Band gaps across crystals with the wurtzite structure

I ran r2SCAN calculations in VASP for 16 crystals with the wurtzite structure, and the table collects their band gaps. Before these calculations, the structures had been relaxed with PBE. The mean atomic mass column comes from the chemical formula alone.

<table>
<tr><th>crystal</th><th>mean atomic mass (u)</th><th>band gap (eV)</th></tr>
<tr><td>BN</td><td>12.41</td><td>5.74</td></tr>
<tr><td>SiC</td><td>20.05</td><td>2.68</td></tr>
<tr><td>LiCl</td><td>21.20</td><td>6.57</td></tr>
<tr><td>AlP</td><td>28.98</td><td>2.31</td></tr>
<tr><td>ZnO</td><td>40.69</td><td>1.15</td></tr>
<tr><td>ZnS</td><td>48.72</td><td>2.64</td></tr>
<tr><td>CuCl</td><td>49.50</td><td>0.91</td></tr>
<tr><td>GaP</td><td>50.35</td><td>1.65</td></tr>
<tr><td>CrSe</td><td>65.48</td><td>0.00</td></tr>
<tr><td>BeTe</td><td>68.31</td><td>2.57</td></tr>
<tr><td>ZnSe</td><td>72.18</td><td>1.75</td></tr>
<tr><td>InP</td><td>72.90</td><td>0.95</td></tr>
<tr><td>SiSn</td><td>73.40</td><td>0.37</td></tr>
<tr><td>ZnTe</td><td>96.49</td><td>1.71</td></tr>
<tr><td>WN</td><td>98.92</td><td>0.00</td></tr>
<tr><td>WAs</td><td>129.38</td><td>0.00</td></tr>
</table>

Where the band gap is larger, the mean atomic mass is usually lower. One case against the trend: for BeTe the band gap is 2.57 eV and the mean atomic mass is 68.31 u, for ZnO the band gap is 1.15 eV and the mean atomic mass is 40.69 u. The larger band gap here comes with the higher mean atomic mass.